I've put the density, Debye temperature, bulk modulus and Young's modulus of 14 crystals that contain antimony into the table below. The figures come from PET-MAD-S 1.6 calculations run in UPET 0.3.1.

| crystal | density (g/cm³) | elastic Debye temperature (K) | bulk modulus (GPa) | Young's modulus (GPa) |
|---|---|---|---|---|
| Al5SbAs3P (Cm) | 3.60 | 376.77 | 65 | 97 |
| Ga4Sb2AsP (Pm) | 5.23 | 303.34 | 58 | 93 |
| Al4SbAs3 (Pmm2) | 3.86 | 350.03 | 62 | 92 |
| Al3GaSb2As2 (Pm) | 4.34 | 309.09 | 58 | 84 |
| Ga2In2SbAs3 (Pmm2) | 5.49 | 258.13 | 54 | 76 |
| AlGaInSb2P (C222_1) | 4.85 | 270.70 | 54 | 75 |
| AlIn4Sb2As3 (Cm) | 5.35 | 234.01 | 52 | 66 |
| InAlSb2 (P-4m2) | 4.98 | 222.29 | 46 | 58 |
| GaIn3Sb4 (Pmm2) | 5.60 | 206.75 | 44 | 58 |
| Ca2AgSb (Heusler) | 4.79 | 237.67 | 40 | 56 |
| AlGa2Cd3Sb3Te3 (Cm) | 5.41 | 203.42 | 42 | 53 |
| CdSb2 (Pna2_1) | 5.51 | 170.64 | 38 | 41 |
| Cd2Sn2Bi3Sb (C2) | 6.73 | 151.63 | 38 | 41 |
| CdSb4 (P2_1/c) | 6.09 | 145.06 | 32 | 31 |

In most cases a higher density goes with a lower Debye temperature, although there are exceptions. Take Ga4Sb2AsP and Ca2AgSb, which do not fit: the density of Ga4Sb2AsP is higher (5.23 g/cm³, against 4.79 g/cm³ for Ca2AgSb), whilst its Debye temperature is higher (303.34 K, against 237.67 K).